The table below gives calculated surface energy, electron affinity and ionisation energy for 14 films with (11-20) faces, obtained with PBEsol as implemented in VASP.

\begin{tabular}{lrrrrr}
\hline
crystal & crystal structure & film & surface energy (J/m²) & electron affinity (eV) & ionisation energy (eV) \\
\hline
NaLiCl2(11-20) & R-3m & 7.5 Å & 0.30 & 1.75 & 6.5 \\
Mg2Zn3Se2S3(11-20) & R3m & 7.9 Å & 0.44 & 3.55 & 6.1 \\
MgCdSeS(11-20) & P3m1 & 10.4 Å & 0.41 & 3.97 & 6.0 \\
Al2Ga3P4N(11-20) & R3m & 3.7 Å & 0.56 & 3.65 & 5.9 \\
K5Br2Cl3(11-20) & R-3m & 9.0 Å & 0.25 & 1.54 & 5.7 \\
MgCdTe2(11-20) & R3m & 6.9 Å & 0.34 & 3.60 & 5.5 \\
HgPbS2(11-20) & R3m & 4.1 Å & 0.17 & 3.43 & 5.2 \\
GaIn3N4(11-20) & R3m & 8.6 Å & 1.39 & 4.75 & 5.2 \\
Mg2AsI(11-20) & R3m & 8.8 Å & 0.30 & 3.80 & 5.1 \\
Si2GeC(11-20) & P3m1 & 3.4 Å & 0.52 & 4.35 & 4.9 \\
MgZnO2(11-20) & R-3m & 9.0 Å & 1.89 & 3.72 & 4.8 \\
GaIn4Sb5(11-20) & R3m & 4.6 Å & 0.38 & 3.81 & 4.8 \\
AsP(11-20) & R3m & 12.7 Å & 0.67 & 4.72 & 4.8 \\
LiSbTe2(11-20) & P-3m1 & 4.3 Å & 0.32 & 3.67 & 4.6 \\
\hline
\end{tabular}

In most cases, the entries with a higher surface energy are also those with a larger electron affinity. The trend does not hold for Mg2Zn3Se2S3(11-20) and Mg2AsI(11-20). Although Mg2Zn3Se2S3(11-20) has the higher surface energy of the two (0.44 J/m² versus 0.30 J/m²), its electron affinity of 3.55 eV is smaller than that of Mg2AsI(11-20) (3.80 eV). At 4.75 eV, the electron affinity of GaIn3N4(11-20) is the largest in the table, whereas that of K5Br2Cl3(11-20), at 1.54 eV, is the smallest.